For 12 crystals that contain niobium I computed the densities of states near the Fermi level with LDA. The calculations were carried out in GPAW, and the table summarizes the results. The crystal structures were relaxed beforehand with r2SCAN+rVV10. I obtained the mean atomic mass from the chemical formula alone, not from the calculations.

```
crystal     structure  DOS within 0.2 eV of the Fermi level (states/eV per atom)  mean atomic mass (u)
NbWTe4             Cm                                                      0.546                131.19
NbWTe3S          P3m1                                                      0.695                115.27
TaNbTe3S         P3m1                                                      1.085                114.79
HfNbTe3S         P3m1                                                      0.635                114.38
NbWTe2S2        P-6m2                                                      0.763                 99.34
NbWSe4             Cm                                                      0.505                 98.77
NbMoTeSe3        P3m1                                                      0.610                 92.23
Nb2Te2SeS        P3m1                                                      1.092                 92.01
TiNbTeSe3        P3m1                                                      0.881                 84.21
NbIn3P2Cl2       Fmm2                                                      0.121                 71.28
Nb2TeS3          P3m1                                                      0.968                 68.27
NbWS4              Cm                                                      0.468                 67.50
```

The densities of states near the Fermi level and mean atomic masses in the table do not vary together in any evident manner. Along NbWS4 0.468 states/eV per atom, NbWSe4 0.505 states/eV per atom, NbWTe4 0.546 states/eV per atom, where one element descends its group, each step brings a rise in the density of states near the Fermi level. With mean atomic masses of 114.79 u and 114.38 u, TaNbTe3S and HfNbTe3S are almost alike in this respect. Their densities of states near the Fermi level, however, are distinctly different: 1.085 states/eV per atom and 0.635 states/eV per atom.